# Calculated band gap, density and mean nearest-neighbour distance of crystals that contain tellurium

For 7 crystals that contain tellurium, VASP 6.6.1 calculations at the PBE+U level give the band gap, density and mean nearest-neighbour distance shown below. The column of mean atomic mass follows directly from each formula.

<table>
<tr><th>crystal</th><th>structure</th><th>band gap (eV)</th><th>mean atomic mass (u)</th><th>density (g/cm³)</th><th>mean nearest-neighbour distance (Å)</th></tr>
<tr><td>Eu2TeS</td><td>P4/mmm</td><td>0.6</td><td>115.90</td><td>5.96</td><td>3.182</td></tr>
<tr><td>ZnPbTe2</td><td>P3m1</td><td>0.2</td><td>131.94</td><td>5.90</td><td>2.849</td></tr>
<tr><td>Sn2TeS</td><td>P4/mmm</td><td>0.0</td><td>99.27</td><td>5.64</td><td>3.078</td></tr>
<tr><td>ZnCdTe2</td><td>P3m1</td><td>0.7</td><td>108.25</td><td>5.49</td><td>2.739</td></tr>
<tr><td>Zn4TeSe3</td><td>R3m</td><td>0.6</td><td>78.25</td><td>5.26</td><td>2.489</td></tr>
<tr><td>MgZn5Te3Se3</td><td>P3m1</td><td>0.8</td><td>80.91</td><td>5.03</td><td>2.537</td></tr>
<tr><td>Zn2TeS</td><td>R3m</td><td>0.5</td><td>72.60</td><td>4.95</td><td>2.427</td></tr>
</table>

By and large, the crystals with the larger mean nearest-neighbour distance are also those with the higher density. Sn2TeS and ZnPbTe2 break the pattern. The mean nearest-neighbour distance of Sn2TeS is larger (3.078 Å against 2.849 Å), but its density is lower (5.64 g/cm³ against 5.90 g/cm³). The largest mean nearest-neighbour distance belongs to Eu2TeS (3.182 Å), the smallest to Zn2TeS (2.427 Å).